# Calculated values: maximum atomic spin moment and density of states near the Fermi level of crystals of three elements

All values in the table were calculated with rMGGAC in VASP and give the maximum atomic spin moment and density of states near the Fermi level of 6 crystals of three elements. Structural relaxation was carried out beforehand with PBEsol.

| crystal | structure | max. spin moment of an atom (μB) | DOS within 0.2 eV of the Fermi level (states/eV per atom) |
|---|---|---|---|
| Fe6Ge2C | P-62m | 2.50 | 0.4 |
| Fe6Ge2B | P-62m | 2.57 | 0.4 |
| Mn3Ge2Sn | P6/mmm | 2.64 | 0.5 |
| GaFe6Ge2 | P-62m | 2.65 | 0.7 |
| AlFe6Ge2 | P-62m | 2.66 | 0.6 |
| Mn3Ge2Pb | P6/mmm | 2.92 | 0.7 |

The maximum atomic spin moment ranges from 2.50 μB for Fe6Ge2C to 2.92 μB for Mn3Ge2Pb. As a tendency, a higher density of states near the Fermi level is found together with a larger maximum atomic spin moment. Against this tendency, AlFe6Ge2 has a larger maximum atomic spin moment than GaFe6Ge2 (2.66 μB and 2.65 μB) and still a lower density of states near the Fermi level (0.6 states/eV per atom and 0.7 states/eV per atom). For Mn3Ge2Sn and GaFe6Ge2, the maximum atomic spin moment is almost the same (2.64 μB, 2.65 μB), while the density of states near the Fermi level differs clearly (0.5 states/eV per atom, 0.7 states/eV per atom).